The table below lists volume per atom, Young's modulus and longitudinal speed of sound for 8 crystals that contain calcium, all calculated with LDA in SIESTA.

| crystal | volume per atom (Å³) | Young's modulus (GPa) | longitudinal speed of sound (km/s) |
|---|---|---|---|
| CaSn3Te4 (Pm-3m) | 30.9 | 71.16 | 3.8 |
| CaSnTe2 (P4/mmm) | 30.9 | 66.89 | 3.9 |
| CaTe (rock salt) | 30.3 | 69.75 | 4.2 |
| CaMg2Bi2 (P-3m1) | 28.6 | 65.54 | 3.6 |
| Ca2MgAsN (P4/mmm) | 18.4 | 154.03 | 6.9 |
| CaAg2GeO4 (I-42m) | 14.6 | 30.08 | 4.7 |
| Ba2CaMoO6 (Fm-3m) | 14.1 | 194.77 | 6.3 |
| SrCaTi2O6 (Fm-3m) | 11.3 | 315.02 | 8.9 |

The volume per atom and the longitudinal speed of sound tend to move in opposite directions: where the volume per atom is larger, the longitudinal speed of sound is mostly lower. The tendency does not hold for CaSnTe2 compared with CaMg2Bi2. Although the volume per atom of CaSnTe2 is larger, at 30.9 Å³ against 28.6 Å³, its longitudinal speed of sound of 3.9 km/s is higher than the 3.6 km/s of CaMg2Bi2. Taking the 3 crystals that contain oxygen on their own gives a mean volume per atom of 13.3 Å³, against 27.8 Å³ for the others.